The table below lists 11 crystals of four elements with their minimum direct gap and effective hole mass. All values were calculated with PBE in Quantum ESPRESSO. For the geometry, we used structures that had already been relaxed with PBEsol.

\begin{tabular}{lrrr}
\hline
crystal & structure & minimum direct gap (eV) & hole mass (mₑ) \\
\hline
Cs2GePbI6 & Fm-3m & 0.8 & 0.077 \\
Al2In2Sb3As & Pmm2 & 0.4 & 0.078 \\
ZnCdHgS3 & P3m1 & 0.6 & 0.211 \\
HfTiPb2O6 & R3m & 2.8 & 0.610 \\
SiGe3Sn2N8 & Cm & 1.2 & 0.859 \\
Zn3GaInO6 & R3m & 1.1 & 0.975 \\
LuYAl2O6 & I-42m & 3.9 & 1.038 \\
HfSiGe2O8 & Cmmm & 2.4 & 1.744 \\
LaAl2BiO6 & R32 & 2.9 & 1.778 \\
Ga2InBiO6 & P-3m1 & 1.8 & 2.082 \\
Li2TaNbO6 & Amm2 & 3.5 & 3.222 \\
\hline
\end{tabular}

In most cases, the crystal with the larger minimum direct gap also has the larger effective hole mass. This does not hold for LuYAl2O6 and Ga2InBiO6. The minimum direct gap of LuYAl2O6 is larger (3.9 eV against 1.8 eV), but its effective hole mass of 1.038 mₑ is smaller than the 2.082 mₑ of Ga2InBiO6. The tendency also breaks down for HfTiPb2O6 and Zn3GaInO6. Although HfTiPb2O6 has a larger minimum direct gap than Zn3GaInO6, 2.8 eV versus 1.1 eV, its effective hole mass of 0.610 mₑ is smaller than the 0.975 mₑ of Zn3GaInO6.